### Table of outward shift of the neighbours, maximum shift of a host atom and gap between filled and empty levels for selenium vacancies

Listed below are the outward shift of the neighbours, maximum shift of a host atom and gap between filled and empty levels of 12 selenium vacancies. All values were calculated with PBEsol using the unnamed code.

```
crystal       crystal structure                                                       defect  mean outward shift of neighbours (Å)  max. shift of a host atom (Å)  gap between filled and empty levels (eV)
ZrTiSnSe6                     –  Se vacancy (next to 2 Ti and 1 Zr), sheet, cell of 26 atoms                                 0.356                           0.59                                      0.00
MgZnSe2                     R3m         Se vacancy (next to 3 Mg and 1 Zn), cell of 27 atoms                                −0.374                           0.59                                      1.64
SnPb4Se5                   R-3m                   Se vacancy (site 1 of 3), cell of 29 atoms                                −0.083                           0.15                                      0.02
Cd5TeSe2S2                I-4m2                                 Se vacancy, cell of 29 atoms                                −0.360                           0.80                                      0.78
MgZn6Te2Se5                 R3m                   Se vacancy (site 4 of 5), cell of 41 atoms                                −0.036                           0.85                                      0.44
ZnSe                        R3m                   Se vacancy (site 4 of 4), cell of 31 atoms                                −0.144                           0.82                                      1.46
Zn3Cd3Te4Se2               P3m1         Se vacancy (next to 3 Cd and 1 Zn), cell of 35 atoms                                −0.323                           0.79                                      0.39
MgZn4Se4S                   R3m                   Se vacancy (site 3 of 4), cell of 29 atoms                                −0.311                           0.68                                      1.56
Zn2InCuSe4                I-42m                                 Se vacancy, cell of 31 atoms                                 0.016                           0.80                                      0.65
ZnSe2O5                    Pbcn                                 Se vacancy, cell of 31 atoms                                 0.344                           1.25                                      0.00
Hf3Se2S4                      –                          Se vacancy, sheet, cell of 26 atoms                                 0.295                           0.30                                      0.00
Ga2Se2S                    Imm2                                 Se vacancy, cell of 44 atoms                                −0.121                           0.71                                      1.29
```

Where the outward shift of the neighbours is larger, the gap between filled and empty levels is usually smaller. An exception is the Se vacancy in Ga2Se2S: its outward shift of the neighbours is larger than that of the Se vacancy in Zn3Cd3Te4Se2 (−0.121 Å against −0.323 Å), yet its gap between filled and empty levels is larger (1.29 eV against 0.39 eV). The Se vacancy in ZnSe and the Se vacancy in Cd5TeSe2S2 also run counter to the tendency, since for the Se vacancy in ZnSe a larger outward shift of the neighbours (−0.144 Å vs. −0.360 Å for the Se vacancy in Cd5TeSe2S2) is accompanied by a larger gap between filled and empty levels (1.46 eV vs. 0.78 eV for the Se vacancy in Cd5TeSe2S2). A mean gap between filled and empty levels of 1.21 eV is found for the 3 crystals that contain magnesium, compared with 0.51 eV for the rest.